### Crystals that contain silicon: calculated minimum optical phonon frequency and shear modulus

We calculate the minimum optical phonon frequency and shear modulus of 13 crystals that contain silicon with PET-OMat-S, using UPET, and collect the results in the table below.

```
crystal     structure  min. optical phonon at Γ (cm⁻¹)  shear modulus (GPa)
W3MoSi8          P2/m                            137.9               158.64
TaNb3Si8         C222                            141.7               123.59
TiNbVSi6           P2                            137.8               116.92
Zr2HfMoSi4         Pm                            126.5                91.38
V2NiPtSi4          Pm                            120.2                77.36
CoNi5Si2Ge       Amm2                            134.2                76.54
CoW2Si          F-43m                            151.3                55.65
ZrV2MoSi4        Pmm2                             69.9                51.02
TiNi2PdSi4         Pm                            122.1                48.21
Sc6SiSnB          P-6                             81.3                43.49
CoNiSiSn         P4mm                            113.0                36.30
NiPtRuSi6        Imm2                             84.8                34.74
Mn2CdSi        P4/mmm                             94.5                28.19
```

You can see a tendency for the shear modulus to be higher where the minimum optical phonon frequency is higher. CoW2Si and TiNbVSi6 go against the tendency. The minimum optical phonon frequency of CoW2Si is higher (151.3 cm⁻¹, compared with 137.8 cm⁻¹), and still its shear modulus is lower: 55.65 GPa compared with 116.92 GPa.

You find a further exception in CoNiSiSn and ZrV2MoSi4. Although CoNiSiSn has the higher minimum optical phonon frequency, 113.0 cm⁻¹ compared with 69.9 cm⁻¹ for ZrV2MoSi4, its shear modulus of 36.30 GPa is lower than the 51.02 GPa of ZrV2MoSi4. The shear modulus ranges from 28.19 GPa for Mn2CdSi up to 158.64 GPa for W3MoSi8. Keep in mind that the calculations say nothing about whether each crystal can actually be made, and some exist only on paper.